The table below lists the distance to the site's neighbours and change in volume per atom of 9 point defects in crystals that contain selenium. All values were calculated with PET-OMat-S+D3(BJ) in UPET 0.3.1.

| crystal | crystal structure | defect | mean distance to neighbours (Å) | change in volume (%) |
|---|---|---|---|---|
| WMoSe4 | Pmmn | 6.25% Bi | 2.85 | 2.0 |
| WMoTe2Se2 | P-6m2 | 25% Bi, +1.2% biaxial strain in the (0001) plane | 2.91 | 1.7 |
| Zn3Te2Se | Cm | 8.33% Ga | 2.64 | 0.9 |
| Mo3SeS5 | Cm | 6.67% Cl | 2.47 | 0.4 |
| ZrSn3Se4S4 | P3m1 | Cl-doped, cell of 36 atoms | 2.78 | 0.4 |
| ZrHfSe2S2 | P3m1 | As-doped, +2.4% biaxial strain in the (0001) plane, cell of 24 atoms | 2.65 | -0.1 |
| Mo2TeSe3 | P3m1 | V-doped, cell of 24 atoms | 2.57 | -0.4 |
| SiSe2 | Ibam | S-doped, cell of 36 atoms | 2.15 | -0.4 |
| In2SeS | Pmn2_1 | 25% N | 2.13 | -2.1 |

The distance to the site's neighbours ranges from 2.13 Å for In2SeS with 25% N to 2.91 Å for WMoTe2Se2 with 25% Bi. Across most of the table, the crystals with a larger change in volume per atom are also the ones with a larger distance to the site's neighbours. One exception is Zn3Te2Se with 8.33% Ga compared with Cl-doped ZrSn3Se4S4: its change in volume per atom is larger, 0.9 % against 0.4 %, but its distance to the site's neighbours of 2.64 Å is smaller than the 2.78 Å of Cl-doped ZrSn3Se4S4.